### Films that contain lithium: surface energy and mean nearest-neighbour distance

The table lists the surface energy and mean nearest-neighbour distance of 13 films that contain lithium, all calculated with SevenNet-0 in SevenNet 0.13.0.

| crystal | crystal structure | film | surface energy (J/m²) | mean nearest-neighbour distance (Å) |
|---|---|---|---|---|
| LiHg3(0001) | P6_3/mmc | 12.0 Å | 0.158 | 3.068 |
| Li4Mg(100) | C2/m | 13.7 Å | 0.358 | 2.871 |
| Li2Mg3Au(10-10) | P-3m1 | 4.0 Å | 0.673 | 2.864 |
| LiRh2As(110) | Heusler | 4.1 Å | 1.151 | 2.584 |
| LiCuS(11-20) | P6_3/mmc | 9.7 Å | 0.390 | 2.303 |
| LiAlS2(11-20) | R3m | 5.6 Å | 0.389 | 2.235 |
| LiBiO3(11-20) | R-3c | 5.4 Å | 0.861 | 1.999 |
| LiTaO2(11-20) | P6_3/mmc | 4.3 Å | 1.527 | 1.973 |
| LiTaO3(11-20) | R3c | 10.4 Å | 1.139 | 1.910 |
| LiNbO3(11-20) | R3c | 10.4 Å | 0.899 | 1.903 |
| NaLiAl2O4(010) | C2/m | 5.7 Å | 1.321 | 1.877 |
| LiAlF4(110) | P-43m | 5.9 Å | 0.240 | 1.725 |
| Li2SO4(100) | P2_1/c | 8.1 Å | 0.280 | 1.620 |

Knowing the surface energy of one of these crystals tells us little about its mean nearest-neighbour distance. The mean nearest-neighbour distance ranges from 1.620 Å for Li2SO4(100) up to 3.068 Å for LiHg3(0001). The comparison of LiRh2As(110) with LiTaO3(11-20) shows that a similar surface energy (1.151 J/m² and 1.139 J/m²) does not imply a similar mean nearest-neighbour distance (2.584 Å and 1.910 Å).